I calculated the formation energy, effective hole mass, Young's modulus and mean nearest-neighbour distance of 10 crystals that contain aluminium with r2SCAN+rVV10, using the unnamed plane-wave code, and collected the results in the following table.

| crystal | formation energy (eV/atom) | hole mass (mₑ) | Young's modulus (GPa) | mean nearest-neighbour distance (Å) |
|---|---|---|---|---|
| AlGa2In2P5 (I-4m2) | -0.47 | 0.2 | 112.9 | 2.42 |
| Al2GaAs3 (Cmc2_1) | -0.54 | 0.3 | 111.5 | 2.45 |
| TaNbAl2Pb4O12 (I4/mmm) | -2.45 | 0.5 | 288.5 | 2.08 |
| Al4Se3S (P3m1) | -0.87 | 0.5 | 48.3 | 2.41 |
| AlInS3 (R3c) | -1.04 | 0.7 | 109.8 | 2.42 |
| YAlO3 (cubic perovskite) | -3.60 | 0.7 | 383.9 | 1.99 |
| ScAlO3 (R3c) | -3.60 | 1.1 | 280.5 | 1.91 |
| Y2ScAlO6 (P-6m2) | -3.74 | 1.5 | 207.9 | 2.01 |
| NbAlO4 (Pbcn) | -3.13 | 1.5 | 319.2 | 1.88 |
| MgHfAl2O6 (P4/mmm) | -2.97 | 1.8 | 333.3 | 1.94 |

The Young's modulus ranged from 48.3 GPa for Al4Se3S to 383.9 GPa for YAlO3. Crystals with a higher Young's modulus tended to have a smaller mean nearest-neighbour distance. The trend was broken by Al2GaAs3 and Al4Se3S: although the Young's modulus of Al2GaAs3 (111.5 GPa) was higher than that of Al4Se3S (48.3 GPa), its mean nearest-neighbour distance (2.45 Å) was larger than that of Al4Se3S (2.41 Å). For the 6 crystals that contain oxygen, the mean Young's modulus came to 302.2 GPa, compared with 95.6 GPa for all the others.